## Table of surface energy and mean nearest-neighbour distance for films with (11-20) faces

I ran MACE-MPA-0+D3(BJ) calculations in MACE for 11 films with (11-20) faces, and the table collects the resulting surface energy and mean nearest-neighbour distance.

| crystal | crystal structure | film | surface energy (J/m²) | mean nearest-neighbour distance (Å) |
|---|---|---|---|---|
| TiSiC2(11-20) | P3m1 | 4.9 Å | 2.49 | 1.8481 |
| MgTiO3(11-20) | R3c | 10.1 Å | 1.69 | 1.8861 |
| MgZn3O4(11-20) | P3m1 | 6.5 Å | 1.35 | 1.9292 |
| MgHgO2(11-20) | P3m1 | 10.1 Å | 0.59 | 2.0114 |
| ScInO3(11-20) | P3m1 | 8.4 Å | 1.54 | 2.0557 |
| MgZnO2(11-20) | R-3m | 7.6 Å | 2.20 | 2.0649 |
| GaInN2(11-20) | R-3m | 4.7 Å | 1.86 | 2.1067 |
| LaLuO3(11-20) | P3m1 | 3.7 Å | 1.31 | 2.1504 |
| ZnSe(11-20) | R3m | 4.0 Å | 0.46 | 2.3943 |
| MgZnTe2(11-20) | R3m | 6.6 Å | 0.44 | 2.6569 |
| Cd2TeSe(11-20) | R3m | 9.1 Å | 0.35 | 2.6732 |

Looking at the mean nearest-neighbour distance, the range runs from 1.8481 Å for TiSiC2(11-20) up to 2.6732 Å for Cd2TeSe(11-20). On the whole, the surface energy goes down as the mean nearest-neighbour distance goes up: where the mean nearest-neighbour distance is larger, the surface energy is usually lower. MgZnO2(11-20) goes against this. Its mean nearest-neighbour distance is larger than that of MgZn3O4(11-20) (2.0649 Å against 1.9292 Å), yet its surface energy is higher (2.20 J/m² against 1.35 J/m²). GaInN2(11-20) and MgHgO2(11-20) are another exception: GaInN2(11-20) has the larger mean nearest-neighbour distance of the two (2.1067 Å against 2.0114 Å), yet its surface energy is higher, at 1.86 J/m² compared with 0.59 J/m² for MgHgO2(11-20).